Calculated band gaps of crystals that contain sulfur

The table lists band gaps for 6 crystals that contain sulfur, calculated with PBE+D3(BJ) in CP2K. The structures used here were relaxed with LDA in advance. The column of mean atomic mass follows directly from each formula.

```
crystal	structure	mean atomic mass (u)	band gap (eV)
Na2S	antifluorite	26.01	2.730
Al4Cd2Se5S3	Cm	58.84	1.743
Cs2Cd2Sb2SeS5	Cm	81.12	1.169
Cs2Hg2Sb2SeS5	Cm	95.82	1.153
Cs2Zn2Sb2SeS5	Cm	73.28	0.863
Hg3TeS2	P3m1	132.25	0.000
```

The largest band gap belongs to Na2S (2.730 eV), the smallest to Hg3TeS2 (0.000 eV). Crystals with a larger band gap mostly have a lower mean atomic mass. Cs2Cd2Sb2SeS5 and Cs2Zn2Sb2SeS5 break the pattern. The band gap of Cs2Cd2Sb2SeS5 is larger (1.169 eV against 0.863 eV), but its mean atomic mass is higher (81.12 u against 73.28 u).